For 13 crystals of two elements, the table gives the bulk modulus and longitudinal speed of sound as we calculate them with PET-OMAD-S, using UPET. We add the mean atomic mass from the formula. It is not a result of the calculations.

```
crystal   structure  bulk modulus (GPa)  longitudinal speed of sound (km/s)  mean atomic mass (u)
TiO2       I4_1/amd                 190                                 8.2                 26.62
Al3Ni5         Cmmm                 172                                 6.5                 46.80
ZrBe           C2/m                  97                                 5.5                 50.12
NbN       rock salt                 350                                 8.2                 53.46
NbO           Pm-3m                 236                                 7.3                 54.45
LiI       rock salt                  22                                 3.1                 66.92
Ge7Sn        Pmn2_1                  58                                 4.4                 78.39
CuAg         P4/mmm                 131                                 4.3                 85.71
Pd3Ru    Cu3Au type                 224                                 5.4                105.08
CsBr      CsCl type                  15                                 2.4                106.41
Te5Se3       I4/mmm                  63                                 3.5                109.36
ScAu4          I4/m                 142                                 3.6                166.57
RhIr3    Cu3Au type                 367                                 5.8                169.89
```

Of all entries, RhIr3 shows the highest bulk modulus (367 GPa) and CsBr the lowest bulk modulus (15 GPa). The bulk modulus tends to rise with the longitudinal speed of sound: where the longitudinal speed of sound is higher, the bulk modulus is mostly higher too. The tendency does not hold for TiO2 and RhIr3. Although TiO2 has the higher longitudinal speed of sound of the two, 8.2 km/s against 5.8 km/s, its bulk modulus of 190 GPa is lower than the 367 GPa of RhIr3.